Given below are mean nearest-neighbour distance and density of 14 crystals of the CsCl type, as calculated with BLYP using SIESTA 5.4.2.

```
crystal  mean nearest-neighbour distance (Å)  density (g/cm³)
NiSi                                    2.50              6.0
CoRu                                    2.58             10.1
TiCo                                    2.61              6.5
TiRu                                    2.71              8.1
TiZn                                    2.74              5.9
TiPt                                    2.79             12.0
HfIr                                    2.88             16.8
ZrIr                                    2.90             12.5
LuIr                                    2.95             15.5
LiMg                                    2.98              1.3
YIr                                     3.01             11.1
YCu                                     3.02              5.9
YAu                                     3.14             10.0
BaLi                                    3.80              2.8
```

No clear relation between the density and the mean nearest-neighbour distance is seen in this table.